Calculated band gap and maximum atomic spin moment of 7 crystals that contain manganese (rVV10+U, VASP). The structures used here were relaxed with PBEsol in advance. Mean atomic masses follow from the formulas, not from the calculations.

| crystal | structure | mean atomic mass (u) | band gap (eV) | max. spin moment of an atom (μB) |
|---|---|---|---|---|
| Mn2SeO | P-4m2 | 51.21 | 0.4 | 4.31 |
| Sr2MnSnO6 | P-3m1 | 44.49 | 2.3 | 2.98 |
| Sr2MnPbO6 | P-3m1 | 53.34 | 1.1 | 2.98 |
| K2MnF6 | Fm-3m | 27.46 | 3.6 | 2.90 |
| Rb2MnF6 | Fm-3m | 37.76 | 3.6 | 2.90 |
| Na2MnF6 | Fm-3m | 23.88 | 3.5 | 2.89 |
| Cs2MnF6 | Fm-3m | 48.31 | 3.5 | 2.89 |

Averaged over the 3 crystals that contain oxygen, the band gap is 1.3 eV. Over the others it is 3.5 eV. A higher mean atomic mass tends to go with a smaller band gap, with some exceptions. The trend does not hold for Rb2MnF6 and Na2MnF6. Rb2MnF6 has the higher mean atomic mass, 37.76 u against 23.88 u, but its band gap is larger, 3.6 eV against 3.5 eV.